### Density of states near the Fermi level and work function of films with (110) faces that contain tantalum

Table lists 6 films with (110) faces that contain tantalum with density of states near the Fermi level and work function, calculated with optB88-vdW in CP2K. Geometry from a prior relaxation with PBEsol.

| crystal | crystal structure | film | DOS within 0.2 eV of the Fermi level (states/eV per atom) | work function (eV) |
|---|---|---|---|---|
| TaNbC2(110) | P4/mmm | 4.5 Å | 0.42 | 3.763 |
| Sc2TaNbGa4(110) | – | 8 Å, Ta at the surface | 0.76 | 3.966 |
| TaTe3Se(110) | – | 9 Å, Se at the surface | 0.44 | 4.288 |
| TaTe3S(110) | – | 9 Å, S at the surface | 0.47 | 4.370 |
| TiTaSi4(110) | F222 | 8.3 Å | 0.54 | 4.437 |
| Ta(110) | bcc | 9.3 Å | 1.30 | 5.139 |

Of all entries, Ta(110) has the largest work function and TaNbC2(110) the smallest (5.139 eV and 3.763 eV). In most rows a larger work function goes with a higher density of states near the Fermi level. TaTe3S(110) and Sc2TaNbGa4(110) go against the trend. Work function: 4.370 eV and 3.966 eV. Density of states near the Fermi level: 0.47 states/eV per atom and 0.76 states/eV per atom, so the density of states near the Fermi level of TaTe3S(110) is lower.